Computed change in volume per atom and density of states near the Fermi level for point defects in crystals that contain titanium

Listed here are 14 point defects in crystals that contain titanium together with their change in volume per atom and density of states near the Fermi level, which were computed with r2SCAN+rVV10 using VASP 6.6.1.

| crystal | crystal structure | defect | change in volume (%) | DOS within 0.4 eV of the Fermi level (states/eV per atom) |
|---|---|---|---|---|
| Ti4Te3Se3S2 | P3m1 | 25% Sb | 4.1 | 0.50 |
| TiTe2 | CdI2 type | 25% Bi, −1.6% biaxial strain in the (0001) plane | 0.6 | 0.48 |
| TiMoN2 | P-6m2 | Bi-doped, cell of 36 atoms | 3.8 | 0.36 |
| Ti4TaC5 | R-3m | 20% N | -0.9 | 0.27 |
| TiMoSe4 | P-6m2 | 25% As | -1.1 | 0.54 |
| Ti6AlGaC2 | P4/mmm | 16.7% Mg | 1.4 | 0.64 |
| Hf2TiNbN4 | Pmn2_1 | 25% Na | -0.2 | 0.24 |
| TiAs | P6_3/mmc | Pb-doped, cell of 32 atoms | 1.6 | 0.53 |
| Ti2Al2RhRu3 | P4/mmm | Au-doped, cell of 32 atoms | 1.0 | 0.41 |
| TiCrP | P-62m | 16.7% As | 1.9 | 0.60 |
| TiMoTe4 | P-6m2 | 25% Sb, +1.5% biaxial strain in the (0001) plane | -2.5 | 0.70 |
| Ti3Au | Pm-3n | 25% Ag | 0.4 | 1.03 |
| Ti3NbN4 | Cmmm | 25% C | 1.5 | 0.35 |
| Ti3Pb | P6_3/mmc | 16.7% Mg, +1.2% biaxial strain in the (0001) plane | -0.3 | 1.12 |

Of all the crystals in the table, Ti3Pb with 16.7% Mg shows the highest density of states near the Fermi level (1.12 states/eV per atom) and Hf2TiNbN4 with 25% Na the lowest (0.24 states/eV per atom). The values give no clear sign that the density of states near the Fermi level depends on the change in volume per atom here.